Calculated band gap and minimum optical phonon frequency of crystals that contain hafnium

The table below gives the band gap and minimum optical phonon frequency of 13 crystals that contain hafnium. All values come from PBEsol calculations carried out in VASP.

```
crystal,band gap (eV),min. optical phonon at Γ (cm⁻¹)
LiHfTiBiO6 (F-43m),1.29,-273.82
Sr2ZrHfO6 (Fm-3m),3.46,-177.26
HfSiO4 (P-4m2),2.21,-137.92
HfSeO (half-Heusler),0.90,-109.29
Hf2CO6 (C222),4.39,-46.21
HfPtSi2 (Pmmm),0.00,18.49
ZrHf3O8 (Amm2),4.35,87.82
Hf4CoIr3Sb4 (P-43m),1.21,91.38
Hf2GaC (R-3m),0.00,117.53
ZrHf2C2N (I4mm),0.00,136.33
HfAlCu2 (Heusler),0.00,138.65
HfTi2VN4 (Pmm2),0.00,196.44
HfTiC2 (P4/mmm),0.00,224.69
```

The mean band gap is 2.77 eV among the 6 crystals that contain oxygen and 0.17 eV among the others. A larger band gap tends to go with a lower minimum optical phonon frequency in this table. Hf2CO6 and LiHfTiBiO6 depart from the trend. With a band gap of 4.39 eV, Hf2CO6 exceeds LiHfTiBiO6 (1.29 eV), yet the minimum optical phonon frequency of Hf2CO6, -46.21 cm⁻¹, is higher than that of LiHfTiBiO6, -273.82 cm⁻¹. The tendency fails again for ZrHf3O8 and HfSeO. ZrHf3O8 has the larger band gap, 4.35 eV against 0.90 eV, while its minimum optical phonon frequency of 87.82 cm⁻¹ remains higher than the -109.29 cm⁻¹ we find for HfSeO.

Measured band gaps usually exceed those that PBEsol gives. We follow the usual convention and print imaginary phonon frequencies as negative values. Any such value tells us that the structure is unstable as it stands.